Computed change in volume per atom and density of states near the Fermi level across point defects in crystals that contain tin

The table lists the change in volume per atom and density of states near the Fermi level of 14 point defects in crystals that contain tin, calculated with LDA in GPAW.

```
crystal     crystal structure                                          defect  change in volume (%)  DOS within 0.4 eV of the Fermi level (states/eV per atom)
NbSnS2               P6_3/mmc                                           25% O                −8.568                                                      0.284
Ge3Sn                  Pmn2_1                                         8.33% B                −6.417                                                      0.161
AuSn                NiAs type                                          25% Cu                −5.216                                                      0.336
Si2GeSn                  P3m1                       C-doped, cell of 32 atoms                −3.569                                                      0.094
IrSn2                fluorite                                        12.5% Ge                −2.347                                                      0.428
SiGe2Sn                  P3m1  25% As, +2% biaxial strain in the (0001) plane                −0.512                                                      0.341
Si3Sn2Pb3                P3m1                                         8.33% P                 0.371                                                      0.195
TiCo2Sn               Heusler                                          25% Mo                 0.587                                                      0.948
Mg2SnPCl3              P4/mmm                      Si-doped, cell of 28 atoms                 0.622                                                      0.100
AgAuPd4Sn4                 Pm                                          25% Sb                 0.717                                                      0.313
Hf2SnC               P6_3/mmc                                          25% Zr                 0.820                                                      0.344
CoSn2                  I4/mcm                                          25% Sb                 0.841                                                      0.522
Si5GeSnC5                P3m1                                           20% B                 1.890                                                      0.164
Ag3Sn                   P-6m2                                          25% Bi                 2.565                                                      0.307
```

TiCo2Sn with 25% Mo has the highest density of states near the Fermi level, 0.948 states/eV per atom, while C-doped Si2GeSn has the lowest, 0.094 states/eV per atom. Sorting by the density of states near the Fermi level leaves the change in volume per atom without a clear pattern.